Table of calculated mean nearest-neighbour distance and density of states near the Fermi level for crystals that contain nickel

The mean nearest-neighbour distance and density of states near the Fermi level reported here for 14 crystals that contain nickel are calculated values. They were obtained with VASP, using PBE.

\begin{tabular}{lrrr}
\hline
crystal & structure & mean nearest-neighbour distance (Å) & DOS within 0.2 eV of the Fermi level (states/eV per atom) \\
\hline
NiRuBi2 & P-3m1 & 2.753 & 0.711 \\
Zn5NiCu4 & P4/mmm & 2.584 & 0.336 \\
Zn3In2Ni3 & Pmm2 & 2.568 & 0.527 \\
CoNiSb2 & P4mm & 2.550 & 0.826 \\
Zn4Ni5Sn & P4/mmm & 2.543 & 0.527 \\
Ni2RuGe & Heusler & 2.534 & 1.323 \\
Ni2Pd4Ge3 & Amm2 & 2.499 & 0.340 \\
CrNi3 & R-3m & 2.491 & 1.530 \\
TaNiSi2 & Pmn2\_1 & 2.435 & 0.540 \\
NiS3 & Pmmm & 2.415 & 0.522 \\
InNi4Si & P-6m2 & 2.399 & 0.605 \\
HfCoNiSi2 & I-4m2 & 2.382 & 0.596 \\
FeNi2TeO6 & R3 & 2.013 & 0.269 \\
FeNiO3 & R32 & 1.918 & 0.698 \\
\hline
\end{tabular}

The largest mean nearest-neighbour distance in the table is found for NiRuBi2, at 2.753 Å, and the smallest for FeNiO3, at 1.918 Å. A systematic dependence of the mean nearest-neighbour distance on the density of states near the Fermi level cannot be identified from these data. Although the densities of states near the Fermi level of NiRuBi2 and FeNiO3 are almost equal, at 0.711 states/eV per atom and 0.698 states/eV per atom, their mean nearest-neighbour distances are clearly different, at 2.753 Å and 1.918 Å.